We report here the density of states near the Fermi level, degree of spin polarisation near the Fermi level and maximum atomic spin moment of 16 crystals that contain calcium, as calculated at the r2SCAN level in VASP 6.6.1. All calculations were carried out on structures relaxed beforehand with PBE. It should be borne in mind that the mean atomic mass is determined by the formula and not by the calculations.

| crystal | structure | mean atomic mass (u) | DOS within 0.2 eV of the Fermi level (states/eV per atom) | degree of spin polarisation (%) | max. spin moment of an atom (μB) |
|---|---|---|---|---|---|
| CaTiBePb2 | P4/nmm | 102.3 | 0.3 | 16 | 1.369 |
| CaCo2As2 | I4/mmm | 61.6 | 0.5 | 12 | 0.880 |
| Ba2CaOsO6 | Fm-3m | 60.1 | 0.5 | 100 | 1.413 |
| CaRu2PbO6 | I-42m | 54.5 | 0.3 | 83 | 1.418 |
| CaZrRuPbO6 | F-43m | 53.6 | 0.3 | 100 | 1.461 |
| SrCaHfRuO6 | F-43m | 50.3 | 0.3 | 100 | 1.486 |
| CaNbFePbO6 | F-43m | 49.2 | 0.6 | 53 | 1.821 |
| SrCaRu2O6 | Imm2 | 42.6 | 0.3 | 100 | 1.465 |
| CaMnSi | P4/nmm | 41.0 | 0.7 | 44 | 2.618 |
| CaLaFe2O6 | Fm-3m | 38.7 | 0.2 | 20 | 3.475 |
| SrCaNbFeO6 | F-43m | 37.2 | 0.6 | 52 | 1.847 |
| Ca2NbFeO6 | Pmm2 | 32.5 | 0.1 | 53 | 3.984 |
| Ca2NbMnO6 | P4/mmm | 32.4 | 0.1 | 56 | 3.607 |
| Ca2ZrFeO6 | Fm-3m | 32.3 | 0.4 | 100 | 1.760 |
| CaFeO2 | P4/mmm | 32.0 | 0.3 | 67 | 3.354 |
| Ca2TiCrO6 | P4/mmm | 27.6 | 0.3 | 100 | 2.017 |

Ca2NbFeO6 shows the largest maximum atomic spin moment (3.984 μB) and CaCo2As2 the smallest (0.880 μB). The mean atomic mass broadly decreases as the maximum atomic spin moment increases across the table. This tendency is not without exceptions. CaMnSi has a larger maximum atomic spin moment than Ca2ZrFeO6 (2.618 μB against 1.760 μB), yet its mean atomic mass is higher (41.0 u against 32.3 u). Averaged over the 6 crystals that contain iron, the maximum atomic spin moment is 2.707 μB. For the other crystals the mean is 1.773 μB.